Crystals of two elements, basal-plane phonon-limited resistivity at 300 K, electron mean free path at 300 K and Debye temperature

The table holds the basal-plane phonon-limited resistivity at 300 K, electron mean free path at 300 K and Debye temperature of 6 crystals of two elements. All values are my own calculations with r2SCAN, run in the unnamed plane-wave code.

| crystal | basal-plane phonon-limited resistivity at 300 K (μΩ cm) | electron mean free path at 300 K (nm) | elastic Debye temperature (K) |
|---|---|---|---|
| NiS (NiAs type) | 54.8 | 3 | 242.20 |
| AlAg (P-3m1) | 7.8 | 20 | 274.89 |
| AlAg (NiAs type) | 9.4 | 12 | 291.22 |
| Ta2Ni (I4/mcm) | 48.0 | 3 | 342.75 |
| AlRu (NiAs type) | 22.5 | 16 | 523.18 |
| Ti2N (rutile) | 38.7 | 6 | 712.04 |

I see no clear relation between the electron mean free path at 300 K and the Debye temperature in this table.